# Density, effective hole mass, volume per atom and minimum direct gap across elemental crystals

Using DFTB+ with SCC-DFTB, we obtained the density, effective hole mass, volume per atom and minimum direct gap of 6 elemental crystals, listed in the table below.

```json
[
  {"crystal": "Si (I-43m)", "density (g/cm³)": 2.086, "hole mass (mₑ)": 1.4, "volume per atom (Å³)": 22.4, "minimum direct gap (eV)": 2.73},
  {"crystal": "Si (Cmcm)", "density (g/cm³)": 2.121, "hole mass (mₑ)": 0.4, "volume per atom (Å³)": 22.0, "minimum direct gap (eV)": 1.54},
  {"crystal": "Si (P6_3/mmc)", "density (g/cm³)": 2.290, "hole mass (mₑ)": 0.2, "volume per atom (Å³)": 20.4, "minimum direct gap (eV)": 1.26},
  {"crystal": "Si (diamond)", "density (g/cm³)": 2.293, "hole mass (mₑ)": 0.2, "volume per atom (Å³)": 20.3, "minimum direct gap (eV)": 1.27},
  {"crystal": "C (diamond)", "density (g/cm³)": 3.543, "hole mass (mₑ)": 0.4, "volume per atom (Å³)": 5.6, "minimum direct gap (eV)": 6.94},
  {"crystal": "C (Ia-3)", "density (g/cm³)": 3.561, "hole mass (mₑ)": 0.6, "volume per atom (Å³)": 5.6, "minimum direct gap (eV)": 4.23}
]
```

The minimum direct gap is largest for C (diamond) at 6.94 eV and smallest for Si (P6_3/mmc) at 1.26 eV. Crystals with a larger minimum direct gap mostly have a larger effective hole mass as well. An exception appears between C (diamond) (minimum direct gap 6.94 eV, effective hole mass 0.4 mₑ) and Si (I-43m) (minimum direct gap 2.73 eV, effective hole mass 1.4 mₑ). The minimum direct gap is larger for C (diamond), but its effective hole mass is smaller.